# Ionisation energy and electron affinity across films with (100) faces

The table lists ionisation energy and electron affinity for 9 films with (100) faces. We compute every value with PBE0@PBE, running GPAW. We don't relax the structures in these runs. That step uses r2SCAN, a different method, and happens first.

\begin{tabular}{lrrrr}
\hline
crystal & crystal structure & film & ionisation energy (eV) & electron affinity (eV) \\
\hline
GeO2(100) & rutile & 6.6 Å & 10.2 & 5.3 \\
SiGeO4(100) & Cmmm & 15.3 Å & 9.7 & 4.1 \\
HfNbNO3(100) & P2\_1 & 5.0 Å & 8.2 & 3.7 \\
Ba2SnPbO6(100) & I4/m & 5.9 Å & 6.9 & 3.6 \\
Cd2TeSe(100) & Pmn2\_1 & 8.9 Å & 6.5 & 3.5 \\
ZnCdTe2(100) & Pmn2\_1 & 6.8 Å & 6.3 & 2.9 \\
Mg5Te3Se2(100) & C2/m & 18.3 Å & 6.0 & 3.4 \\
InI(100) & Cmcm & 9.5 Å & 5.9 & 3.0 \\
SiGe(100) & Ama2 & 5.9 Å, H-capped & 5.4 & 2.6 \\
\hline
\end{tabular}

The ionisation energy runs from 5.4 eV for SiGe(100) up to 10.2 eV for GeO2(100). Electron affinity and ionisation energy tend to move together here: a larger electron affinity usually comes with a higher ionisation energy. One exception shows up with Mg5Te3Se2(100) and ZnCdTe2(100): Mg5Te3Se2(100) has the larger electron affinity (3.4 eV against 2.9 eV), and still its ionisation energy is lower, 6.0 eV against 6.3 eV. If we split the table, the 4 crystals that contain oxygen average 8.8 eV in ionisation energy, while the rest average 6.0 eV.